A table of maximum zone-centre phonon frequency without LO shift, formation energy and mean nearest-neighbour distance for crystals that contain antimony

UPET calculations at the PET-MAD-S 1.6 level supplied the maximum zone-centre phonon frequency without LO shift, formation energy and mean nearest-neighbour distance of the 19 crystals that contain antimony collected here.

| crystal | max. phonon at Γ, no LO shift (cm⁻¹) | formation energy (eV/atom) | mean nearest-neighbour distance (Å) |
|---|---|---|---|
| CuAu2Sb2 (I4/mmm) | 182.6 | 0.3634 | 2.884 |
| AgAu2Sb2 (I4/mmm) | 159.1 | 0.2441 | 2.906 |
| Ga3InSb2N2 (R3m) | 608.3 | 0.1070 | 2.251 |
| ScAl2BSb4 (P3m1) | 507.0 | −0.0128 | 2.549 |
| BiSb3Te4Se2 (Imm2) | 152.8 | −0.0206 | 3.002 |
| AlSb2AsP2 (P3m1) | 521.3 | −0.0747 | 2.508 |
| MgCuSb (P6_3/mmc) | 218.4 | −0.1452 | 2.715 |
| Ga3InSb4 (P-4m2) | 216.5 | −0.2249 | 2.686 |
| Al3GaIn2Sb6 (Cm) | 314.4 | −0.2305 | 2.692 |
| AlGaInSb3 (Imm2) | 317.1 | −0.2316 | 2.699 |
| MgAgSb (half-Heusler) | 166.5 | −0.2621 | 2.819 |
| Al2In4SbN5 (Cm) | 756.2 | −0.3016 | 2.044 |
| In4SbAs2P (Pm) | 297.2 | −0.3200 | 2.628 |
| InGeSbS4 (I-4m2) | 274.5 | −0.3254 | 2.600 |
| AlInSbAs (Pmm2) | 326.8 | −0.3309 | 2.585 |
| Li2MgSb (P6_3/mmc) | 359.6 | −0.4190 | 2.758 |
| BaZrSb6 (C2/m) | 185.2 | −0.4713 | 2.955 |
| Y4Sb2Te3 (P-43m) | 186.5 | −0.9940 | 3.020 |
| BaCa2Sb2 (P-3m1) | 185.3 | −1.3008 | 3.244 |

At the top stands Al2In4SbN5, whose maximum zone-centre phonon frequency without LO shift of 756.2 cm⁻¹ is the highest in the table. At the other end lies BiSb3Te4Se2, at 152.8 cm⁻¹. Where the mean nearest-neighbour distance is larger, the maximum zone-centre phonon frequency without LO shift is usually lower. The rule does not hold for every pair. Li2MgSb has a larger mean nearest-neighbour distance than InGeSbS4 (2.758 Å against 2.600 Å), yet a higher maximum zone-centre phonon frequency without LO shift (359.6 cm⁻¹ against 274.5 cm⁻¹).